# Density of states near the Fermi level and net spin moment per atom in films with (100) faces

For 7 films with (100) faces, the table gives the density of states near the Fermi level and net spin moment per atom as calculated with PBE in the unnamed code.

\begin{tabular}{lrrrr}
\hline
crystal & crystal structure & film & DOS within 0.2 eV of the Fermi level (states/eV per atom) & net moment per atom (μB) \\
\hline
AlFe6AsN2(100) & I-42m & 5.2 Å & 0.97 & 1.001 \\
Y5Mn5Al3Ga2(100) & – & 10 Å, Ga at the surface & 1.00 & 0.891 \\
NiPt(100) & C2/m & 13.1 Å & 1.60 & 0.568 \\
VCrPt4(100) & C2/m & 16.8 Å & 0.93 & 0.378 \\
NbMnGe4(100) & – & 8 Å, Ge at the surface & 0.68 & 0.373 \\
TiVO4(100) & Pmn2\_1 & 8.7 Å & 0.25 & 0.167 \\
La2NiS4(100) & I4/mmm & 7.0 Å & 0.52 & 0.142 \\
\hline
\end{tabular}

On the whole, the crystals with the larger net spin moment per atom also have the higher density of states near the Fermi level. AlFe6AsN2(100) and NiPt(100) break the tendency. The net spin moment per atom is larger for AlFe6AsN2(100) (1.001 μB, against 0.568 μB), while the density of states near the Fermi level is lower for AlFe6AsN2(100) (0.97 states/eV per atom, against 1.60 states/eV per atom). The net spin moment per atom ranges from 0.142 μB for La2NiS4(100) to 1.001 μB for AlFe6AsN2(100).